Crystals of space group P2/m: calculated longitudinal speed of sound, density, transverse speed of sound and Young's modulus

This table collects the calculated longitudinal speed of sound, density, transverse speed of sound and Young's modulus of 11 crystals of space group P2/m. SevenNet serves for all calculations, which use SevenNet-l3i5.

| crystal | longitudinal speed of sound (km/s) | density (g/cm³) | transverse speed of sound (km/s) | Young's modulus (GPa) |
|---|---|---|---|---|
| Cr2FeCoMo2B4 | 7.482 | 7.792 | 3.906 | 312.2 |
| MnCoB8 | 8.845 | 4.559 | 5.005 | 288.8 |
| FeCo2Pd | 5.637 | 9.260 | 2.789 | 192.8 |
| FeNiPt2 | 4.679 | 15.156 | 2.129 | 188.1 |
| Co5Ni | 5.104 | 9.009 | 2.861 | 187.4 |
| NbVW2 | 4.857 | 13.326 | 1.926 | 139.1 |
| TaNbMo2 | 4.972 | 11.384 | 1.978 | 125.3 |
| CoNi2WSi8 | 5.581 | 5.811 | 2.190 | 78.5 |
| LiScTaS4 | 4.050 | 4.411 | 2.252 | 57.1 |
| SrNb2C2 | 4.778 | 5.507 | 1.921 | 57.1 |
| ZrCrAgTe4 | 2.738 | 6.345 | 1.311 | 29.5 |

The table spans Young's modulus values between 29.5 GPa, for ZrCrAgTe4, and 312.2 GPa, for Cr2FeCoMo2B4. A higher longitudinal speed of sound mostly goes with a higher Young's modulus in this set. CoNi2WSi8 and FeNiPt2 illustrate a departure: the longitudinal speed of sound is 5.581 km/s for CoNi2WSi8 and 4.679 km/s for FeNiPt2, but the Young's modulus of CoNi2WSi8 (78.5 GPa) is lower than that of FeNiPt2 (188.1 GPa). For the 5 entries that contain cobalt, the average Young's modulus comes to 211.9 GPa, while the remaining entries average 99.4 GPa. The Young's modulus separates FeCo2Pd (192.8 GPa) from CoNi2WSi8 (78.5 GPa), even though their longitudinal speed of sound nearly matches (5.637 km/s and 5.581 km/s).